The formation energy and elastic constant C44 of crystals with the cubic perovskite structure

Quantum ESPRESSO was used to compute the formation energy and elastic constant C44 of 9 crystals with the cubic perovskite structure with LDA. The table collects the results.

| crystal | formation energy (eV/atom) | C44 (GPa) |
|---|---|---|
| BaNbO3 | -3.27 | 87 |
| NaTaO3 | -2.94 | 82 |
| BaTaO3 | -3.29 | 82 |
| LiSrH3 | -0.69 | 53 |
| BaLiH3 | -0.68 | 48 |
| RbAgF3 | -2.03 | 15 |
| BaZrO3 | -3.68 | 89 |
| LiPbH3 | 0.06 | 36 |
| SrTiO3 | -3.58 | 120 |

Sort the crystals by elastic constant C44, and the formation energy mostly falls as you go. The tendency does not hold for BaLiH3 and RbAgF3. With 48 GPa against 15 GPa, BaLiH3 has the higher elastic constant C44, but with -0.68 eV/atom against -2.03 eV/atom, its formation energy is higher. Split the table in two. The 3 crystals that contain hydrogen average -0.44 eV/atom in formation energy, the rest -3.13 eV/atom. LiPbH3 has the highest formation energy in the table, at 0.06 eV/atom. BaZrO3 has the lowest, at -3.68 eV/atom.